Computed surface energy, band gap and electron affinity of selected films with (11-20) faces

Listed here are the surface energy, band gap and electron affinity of 14 films with (11-20) faces, as obtained from PBEsol calculations run in GPAW.

```
crystal          crystal structure    film  surface energy (J/m²)  band gap (eV)  electron affinity (eV)
LiCuBrCl(11-20)               P3m1   3.9 Å                    0.1          2.520                   2.628
BaNa2S2(11-20)               P-3m1  13.6 Å                    0.5          2.496                   1.934
CsLuS2(11-20)             P6_3/mmc   7.9 Å                    0.5          2.465                   1.740
MgZnSe2(11-20)                 R3m   6.1 Å                    0.5          2.268                   3.564
Mg3ZnS4(11-20)               P-6m2   8.4 Å                    0.5          2.206                   3.500
ZnHgSe2(11-20)                P3m1   4.1 Å                    0.2          2.009                   3.806
MgZn3O4(11-20)                P3m1   6.5 Å                    1.1          1.781                   4.148
Mg2AsI(11-20)                 P3m1   8.2 Å                    0.5          1.224                   3.700
Al2SbP(11-20)                 P3m1  10.2 Å                    0.6          0.900                   4.078
Ca4Sb2Se(11-20)              P-6m2   7.4 Å                    0.6          0.678                   2.998
InAlSb2(11-20)                 R3m  11.2 Å                    0.5          0.534                   4.204
ZnSiN2(11-20)                 R-3m   7.1 Å                    2.4          0.241                   4.359
MnZnTe2(11-20)                 R3m   8.7 Å                    0.3          0.179                   4.515
ZrSiC2(11-20)               P6_3mc   5.0 Å                    1.8          0.160                   3.687
```

No crystal in the table exceeds the electron affinity of MnZnTe2(11-20), which is 4.515 eV, and none falls below that of CsLuS2(11-20), which is 1.740 eV. In most cases, the crystals with a larger band gap are those with a smaller electron affinity. Compare ZnHgSe2(11-20) with Ca4Sb2Se(11-20). The band gap of ZnHgSe2(11-20) is larger (2.009 eV against 0.678 eV), while its electron affinity is larger (3.806 eV against 2.998 eV), contrary to the tendency. Averaged over the 3 crystals that contain sulfur, the electron affinity is 2.391 eV. The remaining crystals give a mean of 3.790 eV.